Table of mean nearest-neighbour distance, Poisson's ratio, Young's modulus and bulk modulus for crystals with the cubic perovskite structure

Listed below are 6 crystals with the cubic perovskite structure with their mean nearest-neighbour distance, Poisson's ratio, Young's modulus and bulk modulus. All values were computed with PBE+D3(BJ) using CP2K.

| crystal | mean nearest-neighbour distance (Å) | Poisson's ratio | Young's modulus (GPa) | bulk modulus (GPa) |
|---|---|---|---|---|
| CsPbI3 | 3.432 | 0.30 | 21.02 | 17.54 |
| CsPbBr3 | 3.212 | 0.31 | 24.10 | 20.70 |
| CsPbCl3 | 3.068 | 0.31 | 27.44 | 24.01 |
| CsPbF3 | 2.650 | 0.31 | 46.70 | 40.91 |
| KBiO3 | 2.323 | 0.19 | 157.75 | 83.87 |
| SrSnO3 | 2.227 | 0.22 | 221.91 | 133.63 |

At the two ends of the range in Young's modulus stand SrSnO3, with 221.91 GPa, and CsPbI3, with 21.02 GPa. Ordered by Young's modulus, the crystals fall in exactly the reverse sequence of their order by mean nearest-neighbour distance. Down the group, the Young's modulus falls at every step: CsPbF3 46.70 GPa, CsPbCl3 27.44 GPa, CsPbBr3 24.10 GPa, CsPbI3 21.02 GPa.